**The calculated formation energy, density and mean nearest-neighbour distance of a set of crystals of space group P3m1**

Using rev-vdW-DF2 in VASP, we calculated the formation energy, density and mean nearest-neighbour distance of 8 crystals of space group P3m1, and the results are collected in the table below. Unlike the other columns, the mean atomic mass was not calculated but simply read off the chemical formula.

```
crystal       mean atomic mass (u)  formation energy (eV/atom)  density (g/cm³)  mean nearest-neighbour distance (Å)
Ti2NbSe4S2                   63.18                      -1.160            5.078                               2.5121
WSnS4                        71.80                      -0.492            5.811                               2.5004
Ga5BAs6                      67.41                      -0.157            5.146                               2.3723
Ta2WSe4S2                   102.86                      -0.805            8.038                               2.5434
ZrNbSn2Se4S4                 72.14                      -0.824            5.050                               2.6271
Al2CuSnS5                    44.06                      -0.778            3.973                               2.4498
Mo3SnTe5Se3                 106.79                      -0.301            7.205                               2.7771
InGe2BiSe5                   95.99                      -0.318            6.250                               2.7382
```

The mean nearest-neighbour distance spans the range from 2.3723 Å for Ga5BAs6 to 2.7771 Å for Mo3SnTe5Se3. A larger mean nearest-neighbour distance tends to go with a higher mean atomic mass in this table. One pair that breaks the pattern is Ti2NbSe4S2 and WSnS4. Although Ti2NbSe4S2 has a larger mean nearest-neighbour distance (2.5121 Å, compared with 2.5004 Å for WSnS4), its mean atomic mass is lower (63.18 u, compared with 71.80 u).